We calculated the density of states near the Fermi level, maximum atomic spin moment and degree of spin polarisation near the Fermi level of 13 crystals of two elements. The method was PW91. The calculations ran in FLEUR. The structures used here come from an earlier relaxation with PBE. Note the difference between the columns. The mean atomic mass follows from the formula, not from the calculations.

```
crystal   structure  mean atomic mass (u)  DOS within 0.2 eV of the Fermi level (states/eV per atom)  max. spin moment of an atom (μB)  degree of spin polarisation (%)
VO2          rutile                 27.65                                                        0.5                              0.94                            96.53
Co3Cu2        P-3m1                 60.78                                                        1.3                              1.73                            81.93
Ni3Pd          Cmmm                 70.62                                                        1.7                              0.77                            79.74
Co3Cu          R-3m                 60.09                                                        1.0                              1.71                            67.87
FeN       rock salt                 34.93                                                        1.3                              2.00                            49.97
Co3Rh        Cmc2_1                 69.93                                                        1.0                              1.84                            43.25
NiCu           C2/m                 61.12                                                        1.1                              0.22                            42.41
FeSe      NiAs type                 67.41                                                        1.1                              2.29                            40.97
MnPt3    Cu3Au type                160.04                                                        0.8                              3.86                            21.71
CoRh        WC type                 80.92                                                        1.2                              1.94                            17.66
Co3Ir        Cmc2_1                 92.25                                                        1.1                              1.76                            17.22
Co3W       P6_3/mmc                 90.16                                                        0.7                              0.34                            13.85
CoRu2     CdI2 type                 87.02                                                        1.5                              1.24                             3.91
```

For these crystals, knowing the mean atomic mass does not help to guess the maximum atomic spin moment. Co3Cu2 and NiCu have nearly the same mean atomic mass: 60.78 u and 61.12 u. Their maximum atomic spin moments differ clearly: 1.73 μB and 0.22 μB.